Outward shift of the neighbours and maximum shift of a host atom in a set of point defects in crystals that contain antimony

Here we have 7 point defects in crystals that contain antimony, and for each of them the outward shift of the neighbours and maximum shift of a host atom as calculated with PET-OMat-S. The calculations were run in UPET.

| crystal | crystal structure | defect | mean outward shift of neighbours (Å) | max. shift of a host atom (Å) |
|---|---|---|---|---|
| MnIrSb | half-Heusler | Ir vacancy, cell of 23 atoms | −0.12 | 0.2 |
| MgAuSb | I-4m2 | Mg vacancy, −2% biaxial strain in the (001) plane, cell of 23 atoms | 0.04 | 0.1 |
| Sb2S3 | – | Sb-on-S antisite (2-fold site), sheet, cell of 30 atoms | −0.05 | 0.2 |
| AlGaSbAs | Pm | Al vacancy (site 2 of 4), cell of 31 atoms | −0.24 | 0.4 |
| Mg3Sb2 | C2/m | Sb vacancy, −2% biaxial strain in the (10-10) plane, cell of 29 atoms | −0.11 | 0.6 |
| AlB4Sb5 | Imm2 | B vacancy (site 2 of 2), cell of 29 atoms | −0.09 | 0.2 |
| Al2GaSbAs2 | P3m1 | Ga-on-Al antisite (next to 1 As and 3 Sb), cell of 24 atoms | 0.00 | 0.0 |

On the whole, crystals with a larger maximum shift of a host atom have a smaller outward shift of the neighbours, though there are exceptions. The Mg vacancy in MgAuSb does not fit this tendency: its maximum shift of a host atom is larger than that of the Ga-on-Al antisite in Al2GaSbAs2 (0.1 Å against 0.0 Å), yet its outward shift of the neighbours is larger (0.04 Å against 0.00 Å).